Results for crystals of space group Cm: density and mean nearest-neighbour distance

We calculate the density and mean nearest-neighbour distance of 19 crystals of space group Cm with PET-OMat-S+D3(BJ), using UPET, and collect the results in the table below. The formula fixes the mean atomic mass, so this column is not a calculated result.

| crystal | density (g/cm³) | mean nearest-neighbour distance (Å) | mean atomic mass (u) |
|---|---|---|---|
| SbPN2Cl4 | 2.71 | 1.928 | 40.32 |
| NbBr2Cl2 | 3.95 | 2.454 | 64.72 |
| Sc2AlGaO6 | 4.23 | 1.903 | 28.26 |
| Al3InAs4 | 4.27 | 2.468 | 61.93 |
| Al4GaSb4As | 4.44 | 2.581 | 73.96 |
| Al3InN4 | 4.51 | 1.922 | 31.47 |
| Ga2AsP | 4.74 | 2.383 | 61.34 |
| AlGaO3 | 4.75 | 1.833 | 28.94 |
| Al2In4Se3S3 | 4.95 | 2.545 | 70.53 |
| Ga6As5P | 5.08 | 2.418 | 68.66 |
| HfTi3O8 | 5.13 | 1.942 | 37.51 |
| Zr2Hf2SeS7 | 5.15 | 2.550 | 70.23 |
| Zn2CdHgS4 | 5.31 | 2.383 | 71.50 |
| ScAlIn2O6 | 5.52 | 1.989 | 39.76 |
| Cd4Te3S | 5.58 | 2.686 | 108.06 |
| ZnCd6Te6S | 5.67 | 2.691 | 109.82 |
| W2MoS6 | 6.88 | 2.403 | 72.89 |
| In2Bi2Te3Se3 | 7.07 | 2.785 | 126.73 |
| W2MoTe3Se3 | 9.09 | 2.599 | 120.37 |

Sorting by mean atomic mass, we find that the mean nearest-neighbour distance mostly rises along with it. A case that does not fit is the comparison of Zn2CdHgS4 (mean atomic mass 71.50 u, mean nearest-neighbour distance 2.383 Å) with Al3InAs4 (mean atomic mass 61.93 u, mean nearest-neighbour distance 2.468 Å), where the higher mean atomic mass is accompanied by a smaller mean nearest-neighbour distance. W2MoS6 and Zr2Hf2SeS7 contradict the tendency too. The mean atomic mass is 72.89 u for W2MoS6 and 70.23 u for Zr2Hf2SeS7, so W2MoS6 has the higher mean atomic mass, yet the mean nearest-neighbour distance of W2MoS6, at 2.403 Å, is smaller than the value of 2.550 Å for Zr2Hf2SeS7. In2Bi2Te3Se3 gives the largest mean nearest-neighbour distance, 2.785 Å. At the other end, AlGaO3 gives 1.833 Å.

These results say nothing about whether all the crystals can be made. Some of them have never left the page.